## Calculated effective hole mass and effective electron mass for crystals that contain antimony

The table lists effective hole mass and effective electron mass for 6 crystals that contain antimony. All values were calculated with rMGGAC in VASP 6.6.1. The structures were relaxed beforehand with r2SCAN.

```
crystal            hole mass (mₑ)  electron mass (mₑ)
In4SbAsP2 (I-42m)            0.21               0.112
Ga4SbAsP2 (I-42m)            0.22               0.205
Li2YSbTeSe3 (Pm)             0.36               0.384
SrSbH (R3m)                  0.29               0.359
CsZnSb (P-6m2)               0.20               0.770
Li2YSbSe4 (P2/m)             0.33               0.418
```

The effective hole mass does not follow the effective electron mass in any clear way. No crystal in the table exceeds Li2YSbTeSe3 in effective hole mass, at 0.36 mₑ. None falls below CsZnSb, at 0.20 mₑ.